## Crystals of two elements, density, shortest interatomic distance and band gap

For 11 crystals of two elements I calculated the density, shortest interatomic distance and band gap with PBEsol, using the unnamed code. The results are in the table below. The mean atomic mass column comes from the chemical formula alone.

| crystal | density (g/cm³) | shortest distance (Å) | mean atomic mass (u) | band gap (eV) |
|---|---|---|---|---|
| Ca3P2 (Pm-3m) | 2.1 | 2.621 | 36 | 0.38 |
| K3Sb (P6_3/mmc) | 2.4 | 3.473 | 60 | 0.43 |
| AlN (Pm-3n) | 2.7 | 1.889 | 20 | 2.54 |
| CaO (NiAs type) | 3.4 | 2.393 | 28 | 3.77 |
| AgCl (rock salt) | 5.9 | 2.724 | 72 | 0.72 |
| WS2 (2H-MoS2 type) | 8.3 | 2.389 | 83 | 0.65 |
| CoSn (P6/mmm) | 9.0 | 2.573 | 89 | 0.00 |
| SrBi3 (Cu3Au type) | 9.6 | 3.526 | 179 | 0.00 |
| In2Au (Fm-3m) | 10.1 | 2.831 | 142 | 0.00 |
| YPd3 (Cu3Au type) | 10.2 | 2.869 | 102 | 0.00 |
| ScOs2 (P6_3/mmc) | 14.5 | 2.481 | 142 | 0.00 |

Crystals with a larger band gap mostly have a lower mean atomic mass, though not in every case. One case against the trend: for AgCl the band gap is 0.72 eV and the mean atomic mass is 72 u, for Ca3P2 the band gap is 0.38 eV and the mean atomic mass is 36 u. The larger band gap here comes with the higher mean atomic mass.